Calculated values of change in volume per atom, maximum gap near the Fermi level and distance to the site's neighbours for germanium-doped crystals

We calculate the change in volume per atom, maximum gap near the Fermi level and distance to the site's neighbours of 14 germanium-doped crystals with PBE in the unnamed plane-wave code, and the table below gives the results.

| crystal | crystal structure | defect | change in volume (%) | max. gap near the Fermi level (eV) | mean distance to neighbours (Å) |
|---|---|---|---|---|---|
| ScAlGa2N4 | P-42m | Ge-doped, cell of 32 atoms | 1.34 | 2.2 | 1.9254 |
| GaInO3 | P6_3/mmc | Ge-doped, cell of 30 atoms | 1.12 | 1.0 | 1.8997 |
| Al2In2AsP3 | Pmm2 | Ge-doped, cell of 32 atoms | 0.97 | 0.8 | 2.4940 |
| AlGa2N3 | R3 | Ge-doped, cell of 48 atoms | 0.86 | 2.2 | 1.9341 |
| Al3Ga5N8 | P3m1 | Ge-doped, cell of 48 atoms | 0.82 | 2.0 | 1.9226 |
| AlGa5N6 | P3m1 | Ge-doped, cell of 48 atoms | 0.79 | 1.8 | 1.9324 |
| Al3As2P | Imm2 | Ge-doped, cell of 30 atoms | 0.38 | 1.3 | 2.4694 |
| AlN | zinc blende | Ge-doped, cell of 54 atoms | 0.23 | 3.2 | 1.9036 |
| LiInTl2F6 | Fm-3m | Ge-doped, cell of 40 atoms | 0.23 | 3.9 | 1.8421 |
| Al2Ga2AsP3 | Cm | Ge-doped, cell of 32 atoms | 0.23 | 1.1 | 2.4527 |
| Al6GaAs2P5 | R3m | Ge-doped, cell of 42 atoms | 0.22 | 0.8 | 2.4602 |
| Al5Sb2As2P | Cm | Ge-doped, cell of 30 atoms | -1.49 | 0.7 | 2.4901 |
| Tl3AsSe3 | R3m | Ge-doped, cell of 28 atoms | -1.58 | 0.7 | 2.5878 |
| Sc3InN4 | P4/mmm | Ge-doped, cell of 32 atoms | -1.59 | 0.4 | 2.1754 |

- The maximum gap near the Fermi level is largest for Ge-doped LiInTl2F6, at 3.9 eV, and smallest for Ge-doped Sc3InN4, at 0.4 eV.
- In most cases, a larger distance to the site's neighbours goes with a smaller maximum gap near the Fermi level.
- Ge-doped AlGa2N3 and Ge-doped GaInO3 go against this tendency. The distance to the site's neighbours of Ge-doped AlGa2N3 is larger (1.9341 Å against 1.8997 Å), yet its maximum gap near the Fermi level is larger (2.2 eV against 1.0 eV).
- The 6 crystals that contain arsenic have a mean maximum gap near the Fermi level of 0.9 eV, the others one of 2.1 eV.